The table lists the ionisation energy and electron affinity of 18 sheets that contain tin, all calculated with LDA in VASP 6.6.1.

```
crystal                    form  ionisation energy (eV)  electron affinity (eV)
CdSnSeS            single layer                     4.3                   4.024
SnSb2Te4           single layer                     5.0                   4.466
SnPbSeS            single layer                     4.3                   3.330
Sn8TeSe4S3         single layer                     4.3                   3.660
Zr2PtSnS8          single layer                     6.4                   5.588
ZrSn2S6            single layer                     6.7                   5.855
ZrTiSn2S8          single layer                     6.7                   5.938
Sn2TeSe            single layer                     4.1                   3.735
SnBi2Te4           single layer                     5.2                   4.556
SnO                    3 layers                     4.5                   4.270
ZrSn2Se6           single layer                     6.0                   5.793
SnS2        parallel, S over Sn                     6.9                   5.646
ZrSnS4             single layer                     6.6                   6.498
PtSnSe4                2 layers                     5.4                   4.874
SnBiSbTe4          single layer                     5.1                   4.525
SnSe2                  4 layers                     6.0                   5.526
MnSnP2Se5S         single layer                     4.9                   4.512
Sn8Te3Se4S         single layer                     4.1                   3.691
```

On the whole, the crystals with a larger electron affinity are also the ones with a higher ionisation energy. Compare ZrSnS4 and SnS2. The electron affinity of ZrSnS4 is larger (6.498 eV against 5.646 eV), but its ionisation energy is lower (6.6 eV against 6.9 eV). The 5 crystals that contain zirconium have a mean ionisation energy of 6.5 eV. For the others it is 4.9 eV.